**Crystals that contain cadmium compared by band gap and effective electron mass**

This table gives the band gap and effective electron mass of 10 crystals that contain cadmium. The figures were calculated, using PBEsol+D3(BJ) within GPAW. Note for reference: the atomic positions and cells were relaxed with r2SCAN before these calculations were run. The column of mean atomic masses needs no calculation, since it comes straight from the formula.

```
crystal               mean atomic mass (u)  band gap (eV)  electron mass (mₑ)
Mg5Cd6HgTe6S6 (P31m)                    81          0.379               0.123
ZnCdSe2 (P3m1)                          84          0.596               0.066
BeCd5Se3S3 (P3m1)                       75          0.645               0.101
In2CdSe4 (I-4)                          94          0.918               0.109
Zn2CdTe3 (Cmc2_1)                      104          0.933               0.072
ZnCd5SeS5 (P31m)                        72          0.958               0.108
In2CdSe2S2 (C2)                         81          1.122               0.142
MgCdSe2 (P3m1)                          74          1.161               0.123
MgZn2CdS4 (P3m1)                        49          1.526               0.168
RbCdCO3F (P-6m2)                        40          1.636               0.397
```

The effective electron mass and the band gap tend to rise together: a larger effective electron mass mostly goes with a larger band gap. Compare Mg5Cd6HgTe6S6 with Zn2CdTe3. The effective electron mass is 0.123 mₑ for Mg5Cd6HgTe6S6 and 0.072 mₑ for Zn2CdTe3, so Mg5Cd6HgTe6S6 has the larger effective electron mass, but its band gap is smaller: 0.379 eV against 0.933 eV. The mean effective electron mass is 0.108 mₑ among the 6 crystals that contain selenium and 0.190 mₑ among those that do not. Of the crystals listed, RbCdCO3F has the largest effective electron mass (0.397 mₑ) and ZnCdSe2 the smallest (0.066 mₑ). Bear in mind that such calculations say nothing about whether each of these crystals can be made. Some are known only on paper.